The table lists formation energy and effective electron mass for 13 crystals of space group Cm. All values were calculated with PBE+D3 in CP2K.

| crystal | formation energy (eV/atom) | electron mass (mₑ) |
|---|---|---|
| AlGaInAs3 | -0.3610 | 0.033 |
| AlIn2AsP2 | -0.3519 | 0.073 |
| MgZn3Cd2O6 | -1.4933 | 0.124 |
| Al6Sb5As | -0.2147 | 0.125 |
| Bi3SbTe3Se3 | -0.2677 | 0.133 |
| AlGa2InSe6 | -0.5405 | 0.162 |
| AlGa2InS6 | -0.7564 | 0.165 |
| Bi3SbTe3Se2S | -0.2611 | 0.172 |
| Bi4TeSe2S3 | -0.3533 | 0.184 |
| Bi4TeSeS4 | -0.3473 | 0.191 |
| BiSb3S6 | -0.3148 | 0.202 |
| AlGa2InO6 | -1.9655 | 0.234 |
| Al2InAsP2 | -0.4714 | 0.356 |

No clear trend connects formation energy with effective electron mass for these crystals. Al2InAsP2 has the largest effective electron mass in the table, 0.356 mₑ. AlGaInAs3 has the smallest effective electron mass, 0.033 mₑ.